### Electron affinity and minimum direct gap across a set of films that contain sulfur

The table below lists the electron affinity and minimum direct gap of 10 films that contain sulfur, which I calculated with r2SCAN in VASP.

| crystal | crystal structure | film | electron affinity (eV) | minimum direct gap (eV) |
|---|---|---|---|---|
| KInS2(11-20) | R-3m | 3.9 Å | 2.35 | 3.3 |
| SrS(001) | rock salt | 9.0 Å | 1.70 | 3.0 |
| YTlS2(11-20) | R-3m | 4.0 Å | 2.81 | 2.9 |
| ZnHgSeS(11-20) | R3m | 4.0 Å | 3.87 | 2.1 |
| RbKS3(100) | Cmc2_1 | 7.4 Å | 2.71 | 2.0 |
| ZnHgS2(11-20) | R3m | 7.9 Å | 4.38 | 1.7 |
| KBiS2(11-20) | R-3m | 10.4 Å | 3.01 | 1.4 |
| SnS2(001) | Fd-3m | 7.9 Å | 4.85 | 1.4 |
| Hg2SeS(11-20) | P3m1 | 6.4 Å | 4.52 | 1.3 |
| PtS(101) | P4_2/mmc | 15.1 Å | 4.97 | 0.7 |

Crystals with a larger minimum direct gap mostly had a smaller electron affinity. ZnHgS2(11-20) and KBiS2(11-20) did not fit this. The minimum direct gap of ZnHgS2(11-20) was larger (1.7 eV against 1.4 eV), but its electron affinity was larger, 4.38 eV against 3.01 eV. In terms of minimum direct gap, KInS2(11-20) was at the top with 3.3 eV and PtS(101) at the bottom with 0.7 eV.